Computed formation energy and bulk modulus for crystals that contain potassium

For 18 crystals that contain potassium, the formation energy and bulk modulus were calculated with SevenNet-0 using SevenNet and are given below.

```
crystal       structure  formation energy (eV/atom)  bulk modulus (GPa)
K2MgH4           I4/mmm                     −0.2989               29.14
KNaAg2Se2            Cm                     −0.6478               16.35
KMnS2              C2/c                     −0.8784                8.86
K2O                 P-3                     −0.9885               14.63
KMgZn3AsO3         Amm2                     −1.1524               58.73
KNaBi2O6             R3                     −1.2075               49.11
K6IBrO2          P4/mmm                     −1.3586               19.78
KNaSb2O6             R3                     −1.6725               38.27
K2BaGeO4            I-4                     −2.0034               40.73
KNaNbSbO6         F-43m                     −2.0118              161.21
K2Si2Sn2O7        P-3m1                     −2.2515               43.66
K2Li8TaNbO10         P1                     −2.2624               64.38
KLiTa2O6           Cmmm                     −2.6485              136.22
KHf2BiO6         P4/mmm                     −2.6672              165.49
KSrNb2O6         P4/mmm                     −2.6686              169.55
KEuHfNbO6      P4_2/mmc                     −2.9217              166.21
KTiTlF6            P3m1                     −2.9996               24.39
KLaZr2O6         P4/mmm                     −3.1679              159.39
```

- A higher bulk modulus mostly goes with a lower formation energy.
- KNaNbSbO6 departs from this trend: its bulk modulus of 161.21 GPa exceeds the 24.39 GPa of KTiTlF6, yet its formation energy of −2.0118 eV/atom is higher than the −2.9996 eV/atom of KTiTlF6.
- Averaged over the 4 crystals that contain niobium, the bulk modulus is 140.34 GPa. The remaining crystals average 57.48 GPa.
- KNaNbSbO6 (bulk modulus 161.21 GPa, formation energy −2.0118 eV/atom) and KLaZr2O6 (bulk modulus 159.39 GPa, formation energy −3.1679 eV/atom) match in bulk modulus but not in formation energy.